Using SIESTA 5.4.2 at the optB88-vdW level, the minimum direct gaps were computed for 10 crystals that contain antimony, and the table below reports them. The structures used here were relaxed beforehand with r2SCAN, a separate method from the one used for the properties. No calculation is needed for the mean atomic mass, since it follows from the formula alone.

```
crystal,mean atomic mass (u),minimum direct gap (eV)
CsKAgSbCl6 (F-43m),61,2.398
GaSbO4 (C2/m),43,1.393
Ba4Y2ScSbSe10 (Cm),94,1.383
Al8Sb4As3P (C2),60,1.356
GaSb4As5 (Cm),93,0.833
AlGa2Sb3 (Imm2),89,0.383
GaAlSb2 (R3m),85,0.375
Lu3YNi4Sb4 (P-43m),111,0.269
Al2Ga2SbP3 (Amm2),51,0.220
Al2In4SbP5 (Cm),66,0.169
```

Among all entries, CsKAgSbCl6 shows the largest minimum direct gap and Al2In4SbP5 the smallest minimum direct gap, with values of 2.398 eV and 0.169 eV respectively. Sorting the table by minimum direct gap does not bring the mean atomic mass into any recognisable order. If the crystals that contain aluminium are taken separately, their 5 values of minimum direct gap average 0.501 eV, whereas the others average 1.255 eV. The comparison of GaSbO4 with Ba4Y2ScSbSe10 shows that nearly equal minimum direct gap (1.393 eV against 1.383 eV) can come with a clearly different mean atomic mass (43 u against 94 u).